## Change in volume per atom and substitution energy across a set of selenium-doped crystals that contain tellurium

For 13 selenium-doped crystals that contain tellurium, the change in volume per atom and substitution energy were calculated with PET-OMat-S using UPET, and the results are collected in the following table.

```
crystal      crystal structure                      defect  change in volume (%)  substitution energy (eV)
La2Sb2TeS               P4/nmm  Se-doped, cell of 24 atoms                   0.7                       0.2
PdTe2                CdI2 type  Se-doped, cell of 54 atoms                  -0.5                       0.2
Pt3Te4                    R-3m  Se-doped, cell of 28 atoms                  -0.8                       0.1
Ag2HgGeTe3S                 Cm  Se-doped, cell of 32 atoms                   0.3                       0.0
InTe                 rock salt  Se-doped, cell of 32 atoms                  -1.0                      -0.2
CdTe               zinc blende  Se-doped, cell of 32 atoms                  -1.2                      -0.3
GaCuTe2                  I-42d  Se-doped, cell of 32 atoms                  -1.3                      -0.3
GeSnTeS                    R3m  Se-doped, cell of 28 atoms                  -1.1                      -0.3
CdCu2SiTe4               I-42m  Se-doped, cell of 32 atoms                  -1.3                      -0.3
Pb3TeS2                  P-3m1  Se-doped, cell of 24 atoms                  -1.4                      -0.3
Sc6NiTe2                 P-62m  Se-doped, cell of 27 atoms                  -1.5                      -0.4
Mn3Cd2Te5                  R3m  Se-doped, cell of 30 atoms                  -1.5                      -0.4
MgTe                 NiAs type  Se-doped, cell of 48 atoms                  -0.8                      -0.6
```

On the whole, the substitution energy follows the change in volume per atom, with crystals of larger change in volume per atom mostly showing a higher substitution energy. A counterexample is provided by Se-doped MgTe, whose change in volume per atom of -0.8 % is larger than the -1.3 % of Se-doped GaCuTe2, while its substitution energy of -0.6 eV is lower than that of Se-doped GaCuTe2, which is -0.3 eV. Averaged over the 4 crystals that contain sulfur, the change in volume per atom is -0.4 %, compared with -1.1 % for the others. Only neutral defects are treated, and their energies are taken relative to the pure elements with which atoms are exchanged.